### Calculated values: mean nearest-neighbour distance and formation energy of crystals that contain gallium

For 7 crystals that contain gallium, the mean nearest-neighbour distance and formation energy were computed with MACE-MPA-0 using MACE 0.3.16, and the results are given in the table.

```
crystal            mean nearest-neighbour distance (Å)  formation energy (eV/atom)
ZnGa2O4 (spinel)                                  2.01                     -1.9350
Al2GaN3 (P3m1)                                    1.91                     -1.1499
AlGa3As2P2 (Cm)                                   2.40                     -0.4269
ScAl2GaS6 (R3)                                    2.41                     -1.0614
YGaO3 (R-3)                                       2.04                     -2.6824
AlGa2InSb3As (Cm)                                 2.62                     -0.1768
SrAl2GaAs (P3m1)                                  2.68                     -0.4081
```

Among these crystals, SrAl2GaAs shows the largest mean nearest-neighbour distance (2.68 Å), while Al2GaN3 shows the smallest (1.91 Å). In most cases, a crystal with a larger mean nearest-neighbour distance than another also has the higher formation energy of the two. The tendency does not hold for YGaO3 and Al2GaN3: YGaO3 has the larger mean nearest-neighbour distance of the two, 2.04 Å against 1.91 Å, but its formation energy, -2.6824 eV/atom, is lower than that of Al2GaN3, -1.1499 eV/atom.

Calculations of this kind do not show whether all of these crystals can be made, and some of them exist only on paper.